Calculations with revPBE in SIESTA supplied the formation energy and mean nearest-neighbour distance shown for the 12 crystals that contain tellurium in this table. Unlike the other columns, the mean atomic mass comes from the formula alone and not from the calculations.

```
crystal	formation energy (eV/atom)	mean atomic mass (u)	mean nearest-neighbour distance (Å)
AuBiTeSe (R3m)	-0.053	153.13	2.95
Pb3TeSeS (Imm2)	-0.554	143.37	3.09
Hg4TeSeS2 (Cm)	-0.363	134.13	2.63
AuSbTeSe (R3m)	0.004	131.33	2.92
Sn5Te4Se (C2/m)	-0.343	118.29	3.16
Sn3TeSeS (Imm2)	-0.395	99.13	2.98
Cd4Pb2TeS5 (P3m1)	-0.550	96.00	2.69
Cd4TeSeS2 (Cm)	-0.592	90.04	2.63
Ge3TeSeS (Imm2)	-0.199	76.09	2.70
KScTeS (Pmm2)	-1.373	60.93	2.74
Zn6TeS5 (P3m1)	-0.686	56.68	2.42
KAlTeS (Pmm2)	-0.933	56.44	2.62
```

The mean atomic mass and the formation energy move largely in step, and a higher formation energy is found mostly among the crystals whose mean atomic mass is higher. Among the crystals that break the pattern are Pb3TeSeS and Ge3TeSeS, where a higher mean atomic mass for Pb3TeSeS (143.37 u against 76.09 u) goes with a lower formation energy (-0.554 eV/atom against -0.199 eV/atom). The 8 crystals that contain selenium have a mean formation energy of -0.312 eV/atom, while the remaining ones average -0.886 eV/atom.